Listed below are 11 crystals that contain germanium with their bulk modulus and Young's modulus. All values were calculated with MACE-MPA-0 in MACE 0.3.16.

| crystal | structure | bulk modulus (GPa) | Young's modulus (GPa) |
|---|---|---|---|
| Co4PtGe | P-6m2 | 209 | 139 |
| SiGeSn2O8 | Pm | 202 | 278 |
| TiTaSi3Ge | C2 | 183 | 299 |
| RuGe | P2_13 | 174 | 224 |
| Ni3Si2Ge | Pmm2 | 167 | 168 |
| HfTaSiGe | Pm | 150 | 205 |
| ScGa11Ge6O30 | P1 | 143 | 151 |
| CeCo2SiGe | I4mm | 120 | 167 |
| SiGeSn2 | C2/m | 54 | 56 |
| Mg8Si2GeSn | I4/mmm | 51 | 74 |
| Si2Ge3Pb2C | Pmm2 | 44 | 24 |

The Young's modulus ranges from 24 GPa for Si2Ge3Pb2C to 299 GPa for TiTaSi3Ge. Where the bulk modulus is higher, the Young's modulus is mostly higher too. This does not hold for Co4PtGe and HfTaSiGe. The bulk modulus of Co4PtGe is higher (209 GPa against 150 GPa), but its Young's modulus is lower, at 139 GPa against 205 GPa.